Crystals that contain copper: calculated net spin moment per atom and density

For 6 crystals that contain copper, the table gives the net spin moment per atom and density as we calculate them with LDA, using GPAW.

| crystal | structure | net moment per atom (μB) | density (g/cm³) |
|---|---|---|---|
| RbInCuN2 | P-4m2 | 0.184 | 5.2 |
| CoCu | CsCl type | 0.700 | 9.7 |
| CoCu | WC type | 0.684 | 9.7 |
| Cu4O3 | I4_1/amd | 0.073 | 6.3 |
| Co4CuAg3 | P-6m2 | 0.805 | 10.3 |
| NiCu | P3m1 | 0.185 | 9.7 |

RbInCuN2 gives the lowest density we find in this table, 5.2 g/cm³, while Co4CuAg3 gives the highest density, 10.3 g/cm³. We see net spin moment per atom and density move together in most rows: a crystal with a larger net spin moment per atom usually has a higher density. RbInCuN2 and Cu4O3 go against this tendency. The net spin moment per atom of RbInCuN2 is larger (0.184 μB against 0.073 μB), yet its density is lower (5.2 g/cm³ against 6.3 g/cm³). The net spin moment per atom of RbInCuN2 is 0.184 μB and that of NiCu is 0.185 μB, almost the same, yet the density differs clearly, 5.2 g/cm³ against 9.7 g/cm³.